Crystals that contain sulfur: band gap and formation energy

In this experiment 9 crystals that contain sulfur were calculated with r2SCAN in VASP 6.6.1, and their band gap and formation energy are set out below.

| crystal | structure | band gap (eV) | formation energy (eV/atom) |
|---|---|---|---|
| Na4OsSN2 | P4/mmm | 0.0 | -0.48 |
| SrNiS3 | P6_3/mmc | 0.0 | -1.01 |
| InCuSeS | Pmm2 | 0.2 | -0.60 |
| CsCu3S2 | P-3m1 | 1.8 | -0.64 |
| MgSc2S4 | spinel | 2.0 | -2.07 |
| Tl2SeS | Ima2 | 0.6 | -0.35 |
| Hg4TeSeS2 | P3m1 | 0.0 | -0.17 |
| SnSeS | P4/mbm | 0.0 | -0.19 |
| Mg2SeS | C2/c | 2.8 | -1.56 |

Sorting the table by band gap shows the formation energy decreasing for the most part. An exception is Tl2SeS: its band gap is larger than that of SrNiS3 (0.6 eV against 0.0 eV), yet its formation energy is higher (-0.35 eV/atom against -1.01 eV/atom). Of the crystals in the table, Hg4TeSeS2 has the highest formation energy, at -0.17 eV/atom, and MgSc2S4 the lowest, at -2.07 eV/atom. These results do not indicate which of the crystals can be prepared. Some of them have so far existed only on paper.